The table lists outward shift of the neighbours, maximum shift of a host atom and defect formation energy for 8 point defects in crystals that contain indium, calculated with PBEsol in the unnamed plane-wave code.

| crystal | crystal structure | defect | mean outward shift of neighbours (Å) | max. shift of a host atom (Å) | defect formation energy (eV) |
|---|---|---|---|---|---|
| In4SbAs3 | Cm | In vacancy (site 5 of 6), cell of 31 atoms | -0.4 | 0.7 | 2.4 |
| Al6InSb7 | R3m | Sb vacancy (site 6 of 7), cell of 41 atoms | -0.3 | 0.8 | 3.2 |
| Ga7InAs8 | Cm | Ga vacancy (site 7 of 7), cell of 31 atoms | -0.3 | 0.4 | 2.9 |
| In3Cu8Ag | R3m | In vacancy (next to 3 Ag, 12 Cu and 1 In), cell of 35 atoms | -0.1 | 0.5 | 1.9 |
| Sc6InCd | P-6m2 | Cd-on-Sc antisite (site 2 of 2), cell of 24 atoms | 0.0 | 0.1 | -0.2 |
| Al5Ga2InAs2P6 | P1 | P vacancy (site 3 of 6), cell of 31 atoms | 0.0 | 1.0 | 3.8 |
| InAg4 | P-6m2 | In vacancy, cell of 39 atoms | 0.0 | 0.9 | -0.1 |
| Sc4InN3 | P6_3/mmc | N vacancy (site 2 of 2), cell of 47 atoms | 0.1 | 0.1 | 4.6 |

No crystal here exceeds the defect formation energy of the N vacancy in Sc4InN3, which is 4.6 eV, and none falls below that of the Cd-on-Sc antisite in Sc6InCd, which is -0.2 eV. The outward shifts of the neighbours do not follow the defect formation energies in any recognisable pattern. Defects are neutral throughout, and each energy is for atoms exchanged with the pure elements.